## Computed density of states near the Fermi level, maximum shift of a host atom and outward shift of the neighbours across point defects in crystals that contain zirconium

Here you will find 7 point defects in crystals that contain zirconium with their density of states near the Fermi level, maximum shift of a host atom and outward shift of the neighbours, each value calculated using r2SCAN as implemented in the unnamed code.

```
crystal,crystal structure,defect,DOS within 0.4 eV of the Fermi level (states/eV per atom),max. shift of a host atom (Å),mean outward shift of neighbours (Å)
Zr2CN,P4/mmm,"C-on-N antisite, cell of 32 atoms",0.2,0.0,0.0
Zr2Hf3N5,R-3m,"N vacancy (next to 3 Hf and 3 Zr), cell of 29 atoms",0.3,0.1,0.0
LiMg14Zr,Amm2,"Mg vacancy (site 2 of 7), cell of 31 atoms",0.5,0.1,0.0
ZrHf3Ti2N6,C2/m,"N vacancy (next to 3 Hf, 1 Ti and 2 Zr), cell of 23 atoms",0.4,0.1,0.0
ZrTi2C3,P-3m1,"C vacancy (next to 6 Ti), cell of 23 atoms",0.2,0.1,0.1
ZrV2,cubic Laves,"V-on-Zr antisite, cell of 24 atoms",1.8,0.1,-0.1
ScZrHg6,P-6m2,"Zr-on-Hg antisite (site 1 of 2), cell of 24 atoms",0.6,0.2,0.0
```

Among these crystals, 3 contain nitrogen. Their mean density of states near the Fermi level is 0.3 states/eV per atom, while the rest have a mean density of states near the Fermi level of 0.8 states/eV per atom. The outward shift of the neighbours mostly runs against the density of states near the Fermi level. Crystals whose density of states near the Fermi level is higher generally show a smaller outward shift of the neighbours.